# Calculated band gap and minimum optical phonon frequency of crystals of space group R-3m

For 7 crystals of space group R-3m, the table lists the band gap and minimum optical phonon frequency as computed with optB88-vdW. I ran all calculations in VASP.

```
crystal  band gap (eV)  min. optical phonon at Γ (cm⁻¹)
ScInN2            1.89                              129
NaLuS2            2.27                              122
NaLuSe2           1.88                              106
LaAgO2            2.94                               82
GaAgO2            0.65                               81
Sb2Se3            0.00                               50
Bi2Se3            0.23                               41
```

Of all entries, LaAgO2 has the largest band gap (2.94 eV) and Sb2Se3 the smallest (0.00 eV). In general, the band gap is larger where the minimum optical phonon frequency is higher, although the trend is not strict. An exception: ScInN2 has a higher minimum optical phonon frequency than LaAgO2 (129 cm⁻¹ against 82 cm⁻¹), yet its band gap of 1.89 eV is smaller than the 2.94 eV of LaAgO2. The 3 crystals that contain selenium have a mean band gap of 0.70 eV, against 1.94 eV for the rest. Although the minimum optical phonon frequency of LaAgO2 (82 cm⁻¹) is close to that of GaAgO2 (81 cm⁻¹), their band gaps differ markedly, at 2.94 eV and 0.65 eV.